### Results for crystals of three elements: density, effective electron mass and band gap

Each of the 10 crystals of three elements below was calculated with PBEsol in GPAW, and the table gives the resulting density, effective electron mass and band gap.

```
crystal,structure,density (g/cm³),electron mass (mₑ),band gap (eV)
MgCN2,R-3m,2.460,0.9,3.7
Ca4H3F5,P-43m,2.714,1.5,4.7
Cs5RbF6,P-3m1,4.647,0.4,5.4
AlAgSe2,I-42d,5.044,0.1,1.1
ZnCd4Se5,Cm,5.643,0.1,0.6
NaAgTe,P4/nmm,5.793,0.1,0.4
SnSiO4,Pnc2,5.955,0.3,2.5
In2B3N5,Imm2,6.216,0.4,1.3
Mg3Hf2O7,Cmc2_1,6.648,0.4,4.4
Ag3AsO3,R3c,7.676,1.2,1.9
```

In most cases a crystal whose effective electron mass is larger than another's also has a band gap that is larger. Ag3AsO3 and Cs5RbF6 go the other way. Although the effective electron mass of Ag3AsO3 is larger (1.2 mₑ versus 0.4 mₑ), its band gap of 1.9 eV is smaller than the 5.4 eV found for Cs5RbF6. In2B3N5 and SnSiO4 likewise do not follow the pattern. In2B3N5 has a larger effective electron mass than SnSiO4 (0.4 mₑ and 0.3 mₑ), while its band gap is smaller, at 1.3 eV for In2B3N5 and 2.5 eV for SnSiO4. As a rule, PBEsol underestimates band gaps relative to measured values.